Listed below are the lattice parameter a, transverse speed of sound, formation energy and elastic constant C44 of 11 crystals with the cubic perovskite structure. The values were calculated with SevenNet 0.13.0 at the SevenNet-0 level.

```
crystal  a (Å)  transverse speed of sound (km/s)  formation energy (eV/atom)  C44 (GPa)
CsBaH3    5.10                               1.7                      −0.381       9.98
CaNbO3    4.05                               3.5                      −2.675      32.06
RbCdBr3   5.58                               1.6                      −1.322       7.92
SrTiO3    3.94                               4.5                      −3.184      97.28
CsTlBr3   5.88                               1.2                      −1.245       4.69
BaCuF3    4.26                               1.6                      −2.571       9.86
RuPbO3    4.00                               1.4                      −0.928      47.19
SrHfO3    4.14                               3.6                      −3.399      80.17
KCdF3     4.47                               2.3                      −2.417      12.87
CsTlF3    4.80                               1.6                      −2.189      12.58
BaTaO3    4.14                               3.0                      −2.914      63.17
```

A broad inverse correlation between formation energy and transverse speed of sound is observed, with a higher formation energy mostly going together with a lower transverse speed of sound. One counterexample is found in CsBaH3, whose formation energy is higher than that of RbCdBr3 (−0.381 eV/atom against −1.322 eV/atom) while its transverse speed of sound is higher (1.7 km/s against 1.6 km/s). Among the crystals listed, CsBaH3 exhibits the highest formation energy, at −0.381 eV/atom, while SrHfO3 exhibits the lowest, at −3.399 eV/atom.